Table of band gaps, calculated with AM05 in VASP, covering 9 crystals that contain lithium. Before these runs the structures were relaxed with a different method, PBEsol. Unlike the other columns, the mean atomic mass follows from the formula alone. Expect the AM05 band gaps to be on the small side compared with measured ones.

<table>
<tr><th>crystal</th><th>band gap (eV)</th><th>mean atomic mass (u)</th></tr>
<tr><td>SrLiTiH6 (F-43m)</td><td>0.0</td><td>16.5</td></tr>
<tr><td>NaLiV2O6 (C2/c)</td><td>3.1</td><td>22.8</td></tr>
<tr><td>Li2NbCuO4 (P-6m2)</td><td>0.0</td><td>29.3</td></tr>
<tr><td>KLiNb2O6 (R32)</td><td>1.9</td><td>32.8</td></tr>
<tr><td>LiRhO2 (R-3m)</td><td>1.4</td><td>35.5</td></tr>
<tr><td>Li2GaRh (F-43m)</td><td>0.0</td><td>46.6</td></tr>
<tr><td>LiTaO3 (R-3c)</td><td>3.2</td><td>47.2</td></tr>
<tr><td>KLiTa2O6 (R32)</td><td>2.5</td><td>50.4</td></tr>
<tr><td>Li2I3 (R-3c)</td><td>0.0</td><td>78.9</td></tr>
</table>

The 6 crystals that contain oxygen have a mean band gap of 2.0 eV, the others one of 0.0 eV. In this table the band gap and the mean atomic mass show no clear relation.